Table of band gaps for crystals of three elements

The table lists the band gaps of 12 crystals of three elements, calculated with TASK in VASP. All structures were first relaxed using r2SCAN. The mean atomic mass is fixed by the formula and is not an output of the calculations.

| crystal | structure | band gap (eV) | mean atomic mass (u) |
|---|---|---|---|
| Sc4GaPt3 | R-3m | 0.00 | 104 |
| TaSiAs | P4/nmm | 0.00 | 95 |
| Nb6PbSe16 | Amm2 | 0.00 | 88 |
| Ga2In5P7 | R3m | 1.44 | 66 |
| TaVB2 | Amm2 | 0.00 | 63 |
| GaFeCo2 | Heusler | 0.00 | 61 |
| CaCd3O4 | Pm-3m | 1.16 | 55 |
| ZnSnO3 | R-3 | 3.13 | 46 |
| HfVF6 | Fm-3m | 2.71 | 43 |
| KNbO3 | R3m | 3.19 | 36 |
| ScAlN2 | C2/m | 1.62 | 25 |
| B7As2N5 | I-4m2 | 0.61 | 21 |

Where the band gap is larger, the mean atomic mass is mostly lower. ZnSnO3 and B7As2N5 go against this: ZnSnO3 has the larger band gap (3.13 eV against 0.61 eV), yet its mean atomic mass is higher (46 u against 21 u). The tendency also fails for Ga2In5P7 and GaFeCo2. Although Ga2In5P7 has the larger band gap of the two (1.44 eV, against 0.00 eV for GaFeCo2), its mean atomic mass is higher: 66 u as opposed to 61 u.